## Values of density and mean nearest-neighbour distance in a set of crystals of space group C2

We calculated the density and mean nearest-neighbour distance of 12 crystals of space group C2 with SevenNet-l3i5, using SevenNet, and list them in the following table. The mean atomic mass was obtained from the formula of each crystal, not calculated.

```
crystal,density (g/cm³),mean nearest-neighbour distance (Å),mean atomic mass (u)
Ni3Sb2PCl,6.6,2.301,69
Ga2NiSe2S2,4.5,2.292,60
Al4Ga8C3,4.0,2.079,47
Ti2Si3Ge,4.8,2.562,42
Al7As4P3,3.1,2.407,42
CsAlSiO4,3.5,1.867,36
Cu2As2O7,4.5,1.754,35
YSc4GaN6,4.9,2.220,35
YInSi2O7,4.4,1.747,34
GeCO4,2.8,1.470,25
Li4GeCO6,2.8,1.658,17
SiCO4,2.1,1.412,17
```

SiCO4 sits at the bottom of the density range with 2.1 g/cm³, and Ni3Sb2PCl at the top with 6.6 g/cm³. Crystals with a higher density tend to have a larger mean nearest-neighbour distance as well. Cu2As2O7 runs against this trend: its density is higher than that of Al7As4P3 (4.5 g/cm³ against 3.1 g/cm³), yet its mean nearest-neighbour distance is smaller (1.754 Å against 2.407 Å). Averaged over the 4 crystals that contain carbon, the density is 2.9 g/cm³, against 4.5 g/cm³ for the rest.